## The surface energy and mean nearest-neighbour distance of films with (111) faces

In the following table you will find 8 films with (111) faces together with their surface energy and mean nearest-neighbour distance. All of these numbers were calculated with MACE-MPA-0 in MACE 0.3.16.

| crystal | crystal structure | film | surface energy (J/m²) | mean nearest-neighbour distance (Å) |
|---|---|---|---|---|
| CeSn3(111) | Cu3Au type | 8.2 Å | 0.7 | 3.20 |
| Al(111) | fcc | 9.3 Å | 0.8 | 2.85 |
| Al3Ir(111) | Cu3Au type | 11.1 Å | 0.9 | 2.69 |
| FeSi2(111) | fluorite | 15.6 Å | 1.2 | 2.30 |
| Cu(111) | fcc | 4.2 Å | 1.2 | 2.55 |
| Ni2Si(111) | antifluorite | 15.2 Å | 1.4 | 2.28 |
| AlFe3(111) | Cu3Au type | 8.3 Å | 2.0 | 2.50 |
| Fe(111) | bcc | 9.8 Å | 2.7 | 2.43 |

The largest mean nearest-neighbour distance in the table belongs to CeSn3(111), at 3.20 Å, and the smallest to Ni2Si(111), at 2.28 Å. Crystals with a higher surface energy mostly have a smaller mean nearest-neighbour distance. AlFe3(111) and FeSi2(111) go against this: with 2.0 J/m² against 1.2 J/m², AlFe3(111) has the higher surface energy, while its mean nearest-neighbour distance (2.50 Å) is larger than that of FeSi2(111) (2.30 Å).